For 12 crystals of three elements, the volume per atom, formation energy and Young's modulus were calculated with PET-OMat-S in UPET 0.3.1. The values are collected in the following table.

\begin{tabular}{lrrr}
\hline
crystal & volume per atom (Å³) & formation energy (eV/atom) & Young's modulus (GPa) \\
\hline
Fe4Si3Pb (R3) & 13.07 & -0.005 & 151.13 \\
Al2SbAs (P3m1) & 26.79 & -0.273 & 81.02 \\
Fe4Te3S5 (R3) & 15.83 & -0.282 & 214.09 \\
Ti3TaCo8 (R3m) & 12.32 & -0.291 & 254.67 \\
La3Zn2Tl (P-3m1) & 28.48 & -0.339 & 44.91 \\
Sn5TeSe4 (C2/m) & 28.75 & -0.406 & 53.98 \\
ZrW5N6 (P-31m) & 10.52 & -0.462 & 544.79 \\
TiTa3P4 (Pm-3m) & 16.03 & -0.597 & 194.91 \\
BaPtBi (P2\_13) & 33.20 & -0.710 & 28.48 \\
ZrRu2Si2 (I4/mmm) & 15.70 & -0.765 & 204.72 \\
In3BrCl2 (P-6m2) & 34.84 & -0.879 & 8.42 \\
NaLi7Se4 (P-43m) & 19.22 & -1.223 & 52.56 \\
\hline
\end{tabular}

The highest Young's modulus in the table belongs to ZrW5N6 (544.79 GPa), the lowest to In3BrCl2 (8.42 GPa). A crystal with a larger volume per atom usually has a lower Young's modulus, with some exceptions. The trend does not hold for Fe4Te3S5 and Fe4Si3Pb. Although the volume per atom of Fe4Te3S5 is larger, at 15.83 Å³ compared with 13.07 Å³, its Young's modulus is higher: 214.09 GPa against 151.13 GPa.